Maximum zone-centre phonon frequency without LO shift, density and volume per atom of crystals that contain tungsten

We ran SevenNet-0 calculations in SevenNet 0.13.0 for 6 crystals that contain tungsten. The table shows the resulting maximum zone-centre phonon frequency without LO shift, density and volume per atom.

```
crystal,"max. phonon at Γ, no LO shift (cm⁻¹)",density (g/cm³),volume per atom (Å³)
Hf2Nb2WN5 (Immm),616.0,11.85,11.17
ZrW2N3 (I4/mmm),638.9,12.67,10.94
Hf2TaWC4 (C2/m),646.7,13.75,11.62
Cr2WB3 (C2/m),770.0,9.59,9.24
Cr2WB3 (Cmcm),788.0,9.67,9.17
WSnO5 (Pm),830.1,6.36,14.27
```

Crystals with a higher density tend to have a lower maximum zone-centre phonon frequency without LO shift. Take Hf2TaWC4 and Hf2Nb2WN5. The density of Hf2TaWC4 is higher (13.75 g/cm³ vs. 11.85 g/cm³), but its maximum zone-centre phonon frequency without LO shift is higher (646.7 cm⁻¹ vs. 616.0 cm⁻¹). This goes against the trend. The maximum zone-centre phonon frequency without LO shift is highest for WSnO5 (830.1 cm⁻¹) and lowest for Hf2Nb2WN5 (616.0 cm⁻¹).